For 13 crystals of space group Fm-3m that contain oxygen, the following table gives the band gap, lattice parameter a and density as calculated with LDA in SIESTA.

```
crystal,band gap (eV),a (Å),density (g/cm³)
Ba2ZrTiO6,2.3,8.09,6.392
SrGe2PbO6,0.0,7.61,8.075
Ba2HfTiO6,2.4,8.06,7.572
Rb2NbBiO6,0.0,8.20,6.842
Ba2ScTaO6,3.0,8.13,7.383
Sr2CaMoO6,2.0,8.14,5.024
Sr2TaInO6,4.4,8.09,7.101
Ba2TaAlO6,3.6,7.89,7.835
Zn6WO8,0.0,8.53,7.537
Sr2InPO6,1.5,7.65,6.193
Sr2VAlO6,1.3,7.51,5.469
Sr2TaAlO6,3.6,7.71,6.954
Sr2NbAlO6,3.0,7.71,5.662
```

The lattice parameter a does not follow the band gap in any obvious way across this set of crystals. The lattice parameter a ranges from 7.51 Å for Sr2VAlO6 up to 8.53 Å for Zn6WO8. If we split the table, the 7 crystals that contain strontium come to a mean lattice parameter a of 7.77 Å, against 8.15 Å for all others.